We ran PBE calculations in SIESTA for 8 films that contain oxygen. The table shows the resulting ionisation energy, electron affinity and band gap. All crystal structures had been relaxed with PBEsol before these calculations.

```
crystal	crystal structure	film	ionisation energy (eV)	electron affinity (eV)	band gap (eV)
MgZn4O5(100)	I-4	10.8 Å	5.76	4.511	1.247
Sc2O3(0001)	R-3c	9.4 Å	8.01	3.870	4.144
ZrGeO4(100)	Cmmm	6.5 Å	7.73	6.061	1.664
Ba3In2O6(101)	I4/mmm	8.2 Å	4.21	3.049	1.165
ZrHfO4(001)	P2_1	10.5 Å	3.59	0.933	2.660
WO3(100)	P4/ncc	10.5 Å	8.41	7.007	1.403
BiVO4(001)	I4_1/a	8.7 Å	6.94	4.970	1.974
AlGaO3(0001)	R-3	13.3 Å	6.62	2.799	3.823
```

In most cases, the crystal with the larger electron affinity also has the higher ionisation energy. The trend fails for BiVO4(001) and Sc2O3(0001). BiVO4(001) has the larger electron affinity of the two, 4.970 eV against 3.870 eV. Still, its ionisation energy is lower, at 6.94 eV against 8.01 eV. Of all crystals here, WO3(100) has the highest ionisation energy (8.41 eV) and ZrHfO4(001) the lowest ionisation energy (3.59 eV).